**Crystals of space group P4/mmm: minimum direct gaps**

For 9 crystals of space group P4/mmm, we calculate the minimum direct gaps with WC, running the calculations in FLEUR MaX-R8.1, and collect the results in the table below. All calculations start from crystal structures that PBEsol has already relaxed. The formula alone fixes the mean atomic mass, so this column is not a computed result.

| crystal | mean atomic mass (u) | minimum direct gap (eV) |
|---|---|---|
| KLaHf2O6 | 63.10 | 3.6 |
| La2AlGaO6 | 47.05 | 3.6 |
| LaYGa2O6 | 46.33 | 3.5 |
| BaHf2SnO6 | 70.90 | 3.1 |
| ZrSnPb2O6 | 72.03 | 2.4 |
| BaSrTi2O6 | 41.67 | 2.0 |
| Hf2SnPbO6 | 77.89 | 2.0 |
| NaInICl | 75.04 | 0.8 |
| Ca6SbPN2 | 42.12 | 0.5 |

In these crystals, the minimum direct gap does not follow the mean atomic mass in any clear way.